# Results for crystals that contain copper: mean nearest-neighbour distance and Fermi velocity

For 14 crystals that contain copper, the mean nearest-neighbour distance and Fermi velocity were computed at the PBEsol level in GPAW and are listed here.

| crystal | structure | mean nearest-neighbour distance (Å) | mean Fermi velocity (×10⁵ m/s) |
|---|---|---|---|
| InCuAg2 | P4/mmm | 2.80 | 11.522 |
| AlCuAg2 | I-4m2 | 2.73 | 9.997 |
| NbCu | R-3m | 2.72 | 5.343 |
| CuAu2Sn | P-6m2 | 2.65 | 9.429 |
| AlCu2Au | Heusler | 2.61 | 12.402 |
| GaCu | CsCl type | 2.60 | 10.510 |
| Nb2CoCu | Pm | 2.58 | 2.763 |
| Cu2Ir | I4/mmm | 2.56 | 3.785 |
| CuRh | CsCl type | 2.55 | 3.139 |
| Cu2Pd | P-3m1 | 2.54 | 7.171 |
| AlNiCu | Imm2 | 2.49 | 6.245 |
| Ni3Cu | Cu3Au type | 2.47 | 2.677 |
| CoNiCu | Imm2 | 2.46 | 2.375 |
| CuBiS2 | R3m | 2.39 | 4.514 |

The largest mean nearest-neighbour distance in the table was found for InCuAg2, at 2.80 Å. The smallest mean nearest-neighbour distance was that of CuBiS2, at 2.39 Å. As a tendency, a higher Fermi velocity went with a larger mean nearest-neighbour distance in this table. Comparing AlNiCu with Nb2CoCu gave an exception. AlNiCu had a higher Fermi velocity, 6.245 ×10⁵ m/s against 2.763 ×10⁵ m/s, and still a mean nearest-neighbour distance that was smaller, 2.49 Å against 2.58 Å.